**Crystals of space group P-3m1: longitudinal speed of sound and Debye temperature**

For 16 crystals of space group P-3m1, the longitudinal speed of sound and Debye temperature were calculated with PET-OMat-S using UPET, and the results are collected in the table below. The mean atomic mass is not a calculated result but follows directly from the chemical formula.

```
crystal    longitudinal speed of sound (km/s)  mean atomic mass (u)  elastic Debye temperature (K)
Ta2NbC3                                 6.679                    82                         560.99
Al2FeCo3                                6.774                    48                         559.30
TaW3N4                                  6.339                    99                         548.59
Nb4BP2N                                 7.033                    57                         534.60
AlFe2Co3                                6.431                    53                         517.87
Zr2WN3                                  6.396                    68                         467.45
ScInN2                                  6.383                    47                         454.76
FeCo3                                   4.856                    58                         374.32
FeNi2Pt                                 4.922                    92                         348.88
CoAuSn2                                 3.736                   123                         234.19
La2TeS2                                 4.004                    94                         220.37
Fe5CoSe6                                4.101                    68                         216.78
Sn2PbSe2S                               3.543                   106                         210.62
CuPdSn2                                 3.697                   102                         196.31
La3Zn2Tl                                2.951                   125                         166.70
AuSn2Sb                                 2.379                   139                          99.25
```

- Crystals with a higher Debye temperature tend, on the whole, to have a higher longitudinal speed of sound as well.
- An exception is Ta2NbC3 compared with Nb4BP2N: although the Debye temperature of Ta2NbC3 is higher (560.99 K against 534.60 K), its longitudinal speed of sound is lower (6.679 km/s against 7.033 km/s).
- The comparison of TaW3N4 with AlFe2Co3 gives a further counter-example. The Debye temperature of TaW3N4 is higher (548.59 K versus 517.87 K), yet its longitudinal speed of sound is lower, at 6.339 km/s as opposed to 6.431 km/s.
- At 7.033 km/s, the longitudinal speed of sound of Nb4BP2N exceeds that of every other entry, and at 2.379 km/s, the longitudinal speed of sound of AuSn2Sb is below all the rest.